**Table of change in volume per atom, maximum atomic spin moment and distance to the site's neighbours for point defects in crystals that contain scandium**

The data set covers 7 point defects in crystals that contain scandium. For each of them the change in volume per atom, maximum atomic spin moment and distance to the site's neighbours were calculated in VASP with PBE, and the results are listed in the table.

```
crystal,crystal structure,defect,change in volume (%),max. spin moment of an atom (μB),mean distance to neighbours (Å)
ScFeBi2O6,R3,"Pb-doped, cell of 30 atoms",-2.86,3.95,2.57
ScTiCo4,F-43m,"Ta-doped, cell of 24 atoms",0.06,0.83,2.84
LuScSi2O7,C2,"F-doped, cell of 33 atoms",2.42,0.33,2.09
YScGa4N6,Cm,5.56% C,0.60,0.29,2.19
ScAlO3,R3c,"Cd-doped, cell of 40 atoms",4.97,0.08,2.23
YScAl4N6,Cm,5.56% C,0.74,0.31,1.99
ScAlN2,Cm,8.33% Sr,2.05,0.37,2.44
```

The maximum atomic spin moments and changes in volume per atom in the table broadly move in opposite directions, so that a crystal with a larger maximum atomic spin moment usually has a smaller change in volume per atom. One departure from this trend is F-doped LuScSi2O7: its maximum atomic spin moment of 0.33 μB is larger than that of YScGa4N6 with 5.56% C (0.29 μB), yet its change in volume per atom, 2.42 %, is larger than the 0.60 % of YScGa4N6 with 5.56% C.